The density and volume per atom of crystals that contain zirconium

I ran PET-OMAD-S calculations in UPET 0.3.1 for 7 crystals that contain zirconium, and the table gives the density and volume per atom that came out of them. Unlike the other columns, the mean atomic mass follows from the formula alone.

| crystal | structure | density (g/cm³) | mean atomic mass (u) | volume per atom (Å³) |
|---|---|---|---|---|
| ZrTi2N2O | I4mm | 6.201 | 38 | 10.3 |
| Zr2HfCN2 | C2 | 9.284 | 67 | 12.0 |
| ZrHfCN | Cm | 10.208 | 74 | 12.0 |
| Zr2PdPtSi4 | Pm | 8.030 | 75 | 15.4 |
| ZrPd3 | Cu3Au type | 10.910 | 103 | 15.6 |
| ZrNb2 | P-6m2 | 8.105 | 92 | 18.9 |
| ZrSi5Ge6 | Pmm2 | 4.125 | 56 | 22.4 |

Crystals with a higher density mostly have a higher mean atomic mass as well. The tendency does not hold for Zr2HfCN2 and Zr2PdPtSi4. The density of Zr2HfCN2 is 9.284 g/cm³ and that of Zr2PdPtSi4 is 8.030 g/cm³, but the mean atomic mass of Zr2HfCN2, 67 u, is lower than the 75 u of Zr2PdPtSi4. Zr2PdPtSi4 is the less dense of the two although its atoms are heavier. The reason is that they take up more room, 15.4 Å³ per atom against 12.0 Å³ for Zr2HfCN2. Comparing ZrHfCN with ZrNb2 gives another exception. With 10.208 g/cm³ against 8.105 g/cm³, the density of ZrHfCN is higher, whereas its mean atomic mass is lower: 74 u against 92 u. Although the atoms of ZrNb2 are heavier than those of ZrHfCN, ZrNb2 is less dense. This follows from its larger volume per atom: 18.9 Å³, compared with 12.0 Å³. The density ranges from 4.125 g/cm³ for ZrSi5Ge6 to 10.910 g/cm³ for ZrPd3.